The table lists the Young's modulus, lattice parameter c, lattice parameter b and bulk modulus of 6 crystals of space group P-1 that contain antimony, calculated with PET-OMAD-S in UPET.

| crystal | Young's modulus (GPa) | c (Å) | b (Å) | bulk modulus (GPa) |
|---|---|---|---|---|
| In2AuSb2 | 30.68 | 6.71 | 6.520 | 56.82 |
| Sb4Te3Se3 | 41.82 | 9.97 | 7.178 | 31.77 |
| RhSb2Se8 | 52.99 | 6.56 | 6.247 | 46.33 |
| Rh2SbSe8 | 78.87 | 6.25 | 6.111 | 56.77 |
| ReSb4 | 94.08 | 7.13 | 7.067 | 80.22 |
| RuSb4 | 112.46 | 8.87 | 8.153 | 84.63 |

The lattice parameter b is largest for RuSb4 and smallest for Rh2SbSe8, at 8.153 Å and 6.111 Å respectively. Crystals with a larger lattice parameter c tend to have a larger lattice parameter b.

The trend does not hold for Sb4Te3Se3 relative to RuSb4: lattice parameter c 9.97 Å against 8.87 Å, lattice parameter b 7.178 Å against 8.153 Å. The crystal with the larger lattice parameter c thus has the smaller lattice parameter b. Within the table, the 3 crystals that contain selenium show a mean lattice parameter b of 6.512 Å, compared with 7.247 Å for those that do not.